For this part of the work we calculated the maximum zone-centre phonon frequency without LO shift and volume per atom of 8 crystals with the zinc-blende structure, using CHGNet 0.3.0 as implemented in the chgnet package, and the results are collected in the table below.

```
crystal  max. phonon at Γ, no LO shift (cm⁻¹)  volume per atom (Å³)
MgO                                       424                  12.5
ZnO                                       336                  12.4
ZnS                                       228                  20.2
NbGe                                      211                  25.5
ZnSe                                      160                  23.7
ZnTe                                      156                  29.7
HfGe                                      147                  28.8
GeSn                                      143                  30.4
```

The volume per atom ranges from 12.4 Å³ for ZnO up to 30.4 Å³ for GeSn. There is a general tendency for the volume per atom to be smaller where the maximum zone-centre phonon frequency without LO shift is higher, even if not every crystal follows it. This tendency does not hold everywhere. MgO has a higher maximum zone-centre phonon frequency without LO shift than ZnO (424 cm⁻¹ against 336 cm⁻¹), yet its volume per atom of 12.5 Å³ is larger than the 12.4 Å³ of ZnO. Along ZnO 12.4 Å³, ZnS 20.2 Å³, ZnSe 23.7 Å³, ZnTe 29.7 Å³, where only one element is replaced by the next one down its group, each step brings a rise in the volume per atom. If we group together the 3 crystals that contain germanium, their mean volume per atom comes to 28.2 Å³, while the other crystals average 19.7 Å³.